Values: electron affinity and band gap of 6 films that contain zinc, obtained from PBEsol calculations run in VASP. All structures had been relaxed with LDA first.

| crystal | crystal structure | film | electron affinity (eV) | band gap (eV) |
|---|---|---|---|---|
| Zn3Cd2Se2S3(11-20) | R3m | 5.9 Å | 3.76 | 2.19 |
| ZnS(10-10) | P6_3mc | 10.8 Å | 4.00 | 1.09 |
| InGaZnO4(11-20) | R3m | 8.2 Å | 4.53 | 1.47 |
| ZnGeAs2(110) | – | 8 Å, As at the surface | 4.58 | 0.32 |
| Zn2AsBr(11-20) | R3m | 10.1 Å | 4.19 | 0.79 |
| Zn2Ge2As3P(110) | – | 8 Å, P at the surface | 4.65 | 0.40 |

Broadly, electron affinity and band gap run opposite, so a larger electron affinity usually means a smaller band gap. Compare InGaZnO4(11-20) and ZnS(10-10): the electron affinity is 4.53 eV against 4.00 eV, so larger for InGaZnO4(11-20), but the band gap of InGaZnO4(11-20), 1.47 eV, is larger than the 1.09 eV of ZnS(10-10). For the 3 crystals that contain arsenic, the electron affinity averages 4.47 eV. For the others it averages 4.10 eV.